Below are band gaps for 7 crystals that contain zinc. The values were computed with revPBE, using SIESTA 5.4.2. Geometry relaxation was done separately, with r2SCAN. Unlike the other values, the mean atomic mass is not computed. It is derived from the formula.

\begin{tabular}{lrr}
\hline
crystal & mean atomic mass (u) & band gap (eV) \\
\hline
ZnSnTeSe (Pm) & 97.67 & 0.000 \\
Zn3Se2S (Cmc2\_1) & 64.36 & 2.006 \\
K6ZnSe4 (P6\_3mc) & 55.99 & 2.020 \\
Mg3Zn3SeS5 (P3m1) & 42.36 & 2.237 \\
Mg2Zn3CdO6 (Pmmm) & 37.76 & 1.169 \\
Zn2As2O7 (C2/m) & 35.69 & 2.334 \\
Na2ZnSiO4 (Pc) & 25.43 & 3.606 \\
\hline
\end{tabular}

In most cases, the higher the mean atomic mass, the smaller the band gap. The tendency does not hold for K6ZnSe4 and Mg2Zn3CdO6. Although the mean atomic mass of K6ZnSe4 (55.99 u) is higher than that of Mg2Zn3CdO6 (37.76 u), its band gap (2.020 eV) is larger than that of Mg2Zn3CdO6 (1.169 eV).